## Worked example: minimum optical phonon frequency, volume per atom and maximum zone-centre phonon frequency without LO shift of crystals that contain aluminium

For this exercise we take 12 crystals that contain aluminium and tabulate their minimum optical phonon frequency, volume per atom and maximum zone-centre phonon frequency without LO shift, values that were calculated with PBEsol using Quantum ESPRESSO.

<table>
<tr><th>crystal</th><th>min. optical phonon at Γ (cm⁻¹)</th><th>volume per atom (Å³)</th><th>max. phonon at Γ, no LO shift (cm⁻¹)</th></tr>
<tr><td>AlGaB2N4 (Amm2)</td><td>196.56</td><td>8.2</td><td>938.3</td></tr>
<tr><td>YAl2N3 (Immm)</td><td>-210.24</td><td>10.5</td><td>651.3</td></tr>
<tr><td>Al2Ga3InN6 (P31m)</td><td>131.69</td><td>11.6</td><td>731.5</td></tr>
<tr><td>SrLaAlO4 (I4mm)</td><td>119.67</td><td>12.5</td><td>673.1</td></tr>
<tr><td>BaLaAlO4 (I4mm)</td><td>102.17</td><td>13.4</td><td>589.9</td></tr>
<tr><td>Al2Pt (I4/mmm)</td><td>157.91</td><td>14.9</td><td>437.9</td></tr>
<tr><td>Li2AlAg (F-43m)</td><td>182.92</td><td>15.1</td><td>404.7</td></tr>
<tr><td>Ti2AlMo (Heusler)</td><td>166.66</td><td>15.5</td><td>340.4</td></tr>
<tr><td>LaAlO3 (P-6m2)</td><td>119.86</td><td>16.4</td><td>704.2</td></tr>
<tr><td>AlP (wurtzite)</td><td>99.04</td><td>20.4</td><td>434.0</td></tr>
<tr><td>ScAlP2 (P3m1)</td><td>67.33</td><td>22.9</td><td>387.5</td></tr>
<tr><td>AlInSbP (Pmm2)</td><td>62.54</td><td>26.9</td><td>369.1</td></tr>
</table>

- The volume per atom is largest for AlInSbP, at 26.9 Å³, and smallest for AlGaB2N4, at 8.2 Å³.
- As a rule, though not without exceptions, a higher maximum zone-centre phonon frequency without LO shift goes together with a smaller volume per atom in this table.
- One exception is LaAlO3 compared with BaLaAlO4. Its maximum zone-centre phonon frequency without LO shift of 704.2 cm⁻¹ exceeds the 589.9 cm⁻¹ of BaLaAlO4, while its volume per atom of 16.4 Å³ is larger than the 13.4 Å³ of BaLaAlO4.

A reader working through the table will find that a few phonon frequencies are negative. Each of these represents an imaginary frequency, and so the corresponding structure is not stable in this form.